# Table of volume per atom and formation energy, crystals that contain gallium

For 17 crystals that contain gallium I calculated volume per atom and formation energy with PBEsol. The runs were done in VASP, and the results are in the table. Mean atomic mass comes from the formula alone, not from the calculations. Not all of these crystals are necessarily makeable. The calculations don't address that, and some exist only on paper.

```
crystal        structure  volume per atom (Å³)  formation energy (eV/atom)  mean atomic mass (u)
GaBi         zinc blende                  31.7                        0.05                 139.4
GaSn            wurtzite                  27.6                        0.16                  94.2
GaTlTeSe        P4_2/mcm                  27.5                       -0.42                 120.2
Ga2InAs3          C222_1                  24.4                       -0.26                  79.8
Ga4Te2SeS             Cm                  23.9                       -0.31                  80.6
Ga5Sb2P3             R3m                  23.4                       -0.21                  68.5
Hf2Ga             I4/mcm                  19.1                       -0.44                 142.2
Zn2GaCuS4          I-42m                  18.8                       -0.71                  49.0
Al2GaAs2N           P3m1                  18.8                       -0.26                  47.9
GaBSbP              Pmm2                  18.6                        0.11                  58.3
GaIr                Pnma                  14.7                       -0.29                 131.0
Y3Al2GaN6           P3m1                  14.2                       -1.21                  39.5
ScGaIn2N4           P3m1                  14.1                       -0.56                  50.0
Al4Ga3As2N5          R3m                  13.4                       -0.83                  38.4
TaGaN2O             C2/m                  12.0                       -1.14                  58.9
LaScAlGaO6            R3                  10.8                       -3.05                  37.7
Zn6Al3GaO12           Cm                  10.7                       -2.03                  33.4
```

The largest volume per atom in the table belongs to GaBi (31.7 Å³), the smallest to Zn6Al3GaO12 (10.7 Å³). Formation energy tends to follow volume per atom: the entries with a larger volume per atom mostly show a higher formation energy.

The tendency breaks for GaTlTeSe and GaBSbP. Although the volume per atom of GaTlTeSe (27.5 Å³) is larger than that of GaBSbP (18.6 Å³), the formation energy of GaTlTeSe (-0.42 eV/atom) is lower than that of GaBSbP (0.11 eV/atom). For the 3 entries that contain oxygen, the average volume per atom comes to 11.2 Å³, and for the remainder to 20.7 Å³.